Table of lattice parameter a and shear modulus for crystals of space group P4mm that contain nitrogen

I calculated the lattice parameter a and shear modulus of 8 crystals of space group P4mm that contain nitrogen with PBEsol in the unnamed plane-wave code, and the table below lists the results.

| crystal | a (Å) | shear modulus (GPa) |
|---|---|---|
| HfTiCN | 3.1270 | 198.82 |
| TiVCN | 2.9507 | 202.86 |
| Hf2TaWN2 | 3.0082 | 64.93 |
| ZrTi2TaN4 | 3.0789 | 168.17 |
| Ti2TaWN2 | 3.0450 | 112.18 |
| Nb2Si2CN | 3.1360 | 134.81 |
| Zr2TaWN2 | 3.0155 | 67.17 |
| ZrHfTi2N4 | 3.1135 | 170.87 |

Sorting by the shear modulus does not bring the lattice parameter a into any recognisable order. Averaged over the 3 crystals that contain tungsten, the shear modulus is 81.43 GPa. For the rest it is 175.11 GPa. The series Ti2TaWN2 112.18 GPa, Zr2TaWN2 67.17 GPa, Hf2TaWN2 64.93 GPa shows the shear modulus going down with each step down the group. The shear modulus runs from 64.93 GPa for Hf2TaWN2 up to 202.86 GPa for TiVCN.